## Calculated density of states near the Fermi level and net spin moment per atom for a set of films that contain cobalt

The following table presents the density of states near the Fermi level and net spin moment per atom of 9 films that contain cobalt, as calculated with PW91 using FLEUR MaX-R8.1. Structural relaxation preceded these calculations and was performed with PBE.

```json
[
  {"crystal": "Fe2Co(001)", "crystal structure": "Fmmm", "film": "12.1 Å", "DOS within 0.2 eV of the Fermi level (states/eV per atom)": 0.8, "net moment per atom (μB)": 2.3},
  {"crystal": "Co2Ir4P3(111)", "crystal structure": "–", "film": "10 Å, Co at the surface", "DOS within 0.2 eV of the Fermi level (states/eV per atom)": 0.9, "net moment per atom (μB)": 0.3},
  {"crystal": "Fe3Co2(0001)", "crystal structure": "–", "film": "8 Å, Co at the surface", "DOS within 0.2 eV of the Fermi level (states/eV per atom)": 0.9, "net moment per atom (μB)": 2.3},
  {"crystal": "Co3Cu(111)", "crystal structure": "Cu3Au type", "film": "6.1 Å", "DOS within 0.2 eV of the Fermi level (states/eV per atom)": 0.9, "net moment per atom (μB)": 1.3},
  {"crystal": "Co3W(0001)", "crystal structure": "P6_3/mmc", "film": "8.2 Å", "DOS within 0.2 eV of the Fermi level (states/eV per atom)": 0.9, "net moment per atom (μB)": 0.3},
  {"crystal": "Fe3CoPd(0001)", "crystal structure": "–", "film": "8 Å, Pd at the surface", "DOS within 0.2 eV of the Fermi level (states/eV per atom)": 1.0, "net moment per atom (μB)": 2.1},
  {"crystal": "FeCo2(0001)", "crystal structure": "CdI2 type", "film": "6.2 Å", "DOS within 0.2 eV of the Fermi level (states/eV per atom)": 1.1, "net moment per atom (μB)": 2.0},
  {"crystal": "CoRu4(10-10)", "crystal structure": "–", "film": "12 Å, Co at the surface", "DOS within 0.2 eV of the Fermi level (states/eV per atom)": 1.2, "net moment per atom (μB)": 0.3},
  {"crystal": "FeCoRu(001)", "crystal structure": "–", "film": "12 Å, Ru at the surface", "DOS within 0.2 eV of the Fermi level (states/eV per atom)": 1.4, "net moment per atom (μB)": 1.5}
]
```

No evident connection between the net spin moment per atom and the density of states near the Fermi level can be discerned in these data. Of all the entries, FeCoRu(001) shows the highest density of states near the Fermi level (1.4 states/eV per atom), while Fe2Co(001) shows the lowest density of states near the Fermi level (0.8 states/eV per atom).